Table of maximum atomic spin moment and gap between filled and empty levels for point defects in crystals that contain silicon

This table covers 7 point defects in crystals that contain silicon. Its columns hold the maximum atomic spin moment and gap between filled and empty levels, which we obtain from PBE+D3(BJ) calculations in Quantum ESPRESSO. The calculations start from crystal structures that PBE has already relaxed.

| crystal | crystal structure | defect | max. spin moment of an atom (μB) | gap between filled and empty levels (eV) |
|---|---|---|---|---|
| Si3N4 | P6_3/m | C-doped, cell of 42 atoms | 0.4 | 1.02 |
| SiC | P6_3mc | 16.7% Sb | 0.4 | 0.43 |
| Si2GeN4 | I-42d | Si vacancy, cell of 27 atoms | 0.5 | 0.00 |
| Si3Ge3N8 | R3 | C-doped, cell of 28 atoms | 0.4 | 1.10 |
| SiO2 | P6_322 | Si vacancy, cell of 35 atoms | 0.7 | 0.17 |
| SiGeO4 | C222_1 | P-doped, cell of 24 atoms | 0.4 | 1.37 |
| Si5GeN8 | I-4 | Si vacancy (site 1 of 2), cell of 27 atoms | 0.5 | 0.00 |

The maximum atomic spin moment and the gap between filled and empty levels mostly move in opposite directions in this table. The Si vacancy in SiO2 and the Si vacancy in Si2GeN4 break the tendency. The maximum atomic spin moment is larger for the Si vacancy in SiO2 (0.7 μB, against 0.5 μB), while the gap between filled and empty levels is larger for the Si vacancy in SiO2 (0.17 eV, against 0.00 eV).